**Computed band gaps for a set of crystals that contain sulfur**

Table 1 gives calculated values of band gaps for 10 crystals that contain sulfur. The calculations used rSCAN and were run in GPAW 26.7.0. The geometries used here come from an earlier relaxation with r2SCAN. The mean atomic mass is not a calculated result. It follows directly from the chemical formula.

| crystal | band gap (eV) | mean atomic mass (u) |
|---|---|---|
| Zn4SeS3 (Pm) | 2.4 | 55 |
| AlCuS2 (I-42d) | 2.3 | 39 |
| HgS (P3_221) | 1.9 | 116 |
| InS (Pnnm) | 1.8 | 73 |
| Rb2Ni3S4 (Fmmm) | 1.0 | 53 |
| Pb3Se2S (P-3m1) | 0.6 | 135 |
| Pb2TeS (P4/mmm) | 0.2 | 144 |
| VS2 (rutile) | 0.0 | 38 |
| Rb2Cu3S4 (Fmmm) | 0.0 | 54 |
| Zr2CS (P6_3/mmc) | 0.0 | 57 |

No systematic trend links the mean atomic mass to the band gap in this set.